# Computed ionisation energy, band gap and electron affinity for films with (11-20) faces

We calculated the ionisation energy, band gap and electron affinity of 18 films with (11-20) faces with revPBE in GPAW 26.7.0, and the results are listed below. Before these calculations, all structures were relaxed with PBE.

| crystal | crystal structure | film | ionisation energy (eV) | band gap (eV) | electron affinity (eV) |
|---|---|---|---|---|---|
| CaClF(11-20) | P6_3/mmc | 3.9 Å | 7.966 | 5.56 | 2.408 |
| BN(11-20) | wurtzite | 6.4 Å | 6.345 | 3.66 | 2.685 |
| YAlO3(11-20) | – | 11 Å, O at the surface | 6.318 | 4.09 | 2.230 |
| BaSrF4(11-20) | R-3m | 8.6 Å | 6.292 | 5.40 | 0.889 |
| CdS(11-20) | wurtzite | 6.3 Å | 6.043 | 2.11 | 3.937 |
| KNaCl2(11-20) | R-3m | 4.3 Å | 6.038 | 4.51 | 1.529 |
| MgHgS2(11-20) | R3m | 6.2 Å | 5.806 | 1.81 | 3.995 |
| AlInAsP(11-20) | R3m | 4.1 Å | 5.498 | 2.00 | 3.498 |
| GaInP2(11-20) | P3m1 | 6.1 Å | 5.457 | 1.19 | 4.269 |
| BeTe(11-20) | wurtzite | 14.0 Å | 5.310 | 3.38 | 1.929 |
| MgPbSeS(11-20) | R3m | 8.1 Å | 5.082 | 2.00 | 3.082 |
| AlIn2As3(11-20) | P3m1 | 6.4 Å | 5.011 | 0.57 | 4.438 |
| NaYS2(11-20) | R-3m | 8.0 Å | 4.952 | 2.54 | 2.413 |
| AlInSbP(11-20) | R3m | 8.5 Å | 4.841 | 0.95 | 3.887 |
| GaInSbAs(11-20) | P3m1 | 8.7 Å | 4.824 | 1.00 | 3.820 |
| GaAlSb2(11-20) | R3m | 11.0 Å | 4.447 | 0.67 | 3.781 |
| MgSnBi2(11-20) | R3m | 4.8 Å | 4.438 | 0.67 | 3.766 |
| TiSiC2(11-20) | P3m1 | 8.0 Å | 4.266 | 0.80 | 3.468 |

A higher ionisation energy mostly goes with a larger band gap here, although the trend is not strict. Not all crystals follow this pattern. The ionisation energy is higher for MgHgS2(11-20) (5.806 eV) than for NaYS2(11-20) (4.952 eV), whereas the band gap of MgHgS2(11-20) (1.81 eV) is smaller than that of NaYS2(11-20) (2.54 eV). On average, the band gap is 0.87 eV for the 3 crystals that contain antimony and 2.69 eV for the rest. CdS(11-20) and KNaCl2(11-20) are almost twins in ionisation energy (6.043 eV and 6.038 eV) but not in band gap, where they reach 2.11 eV and 4.51 eV. Of all the crystals in the table, CaClF(11-20) has the largest band gap at 5.56 eV, while AlIn2As3(11-20) has the smallest band gap at 0.57 eV.